## Calculated density and lattice parameter c of crystals with the wurtzite structure that contain selenium

This table collects calculated density and lattice parameter c for 11 crystals with the wurtzite structure that contain selenium, obtained with PBEsol as implemented in VASP 6.6.1. Unlike the other columns, the mean atomic mass follows from the formula alone and was not calculated.

```
crystal	density (g/cm³)	mean atomic mass (u)	c (Å)
InSe	5.2	96.9	8.4421
LuSe	7.5	127.0	8.2296
PdSe	7.2	92.7	7.2599
HgSe	8.0	139.8	7.1041
CdSe	5.6	95.7	7.0300
CrSe	4.7	65.5	6.8121
CuSe	6.0	71.3	6.5655
NiSe	6.4	68.8	6.5566
ZnSe	5.3	72.2	6.5390
BeSe	4.3	44.0	5.9713
GeSe	4.6	75.8	5.6950
```

Crystals with a higher mean atomic mass mostly have a larger lattice parameter c as well. This does not hold for GeSe and CrSe. The mean atomic mass of GeSe is higher (75.8 u against 65.5 u), while its lattice parameter c is smaller (5.6950 Å against 6.8121 Å). An exception of the same kind is HgSe compared with InSe. Here HgSe has the higher mean atomic mass (139.8 u against 96.9 u for InSe), and its lattice parameter c is nevertheless smaller (7.1041 Å against 8.4421 Å).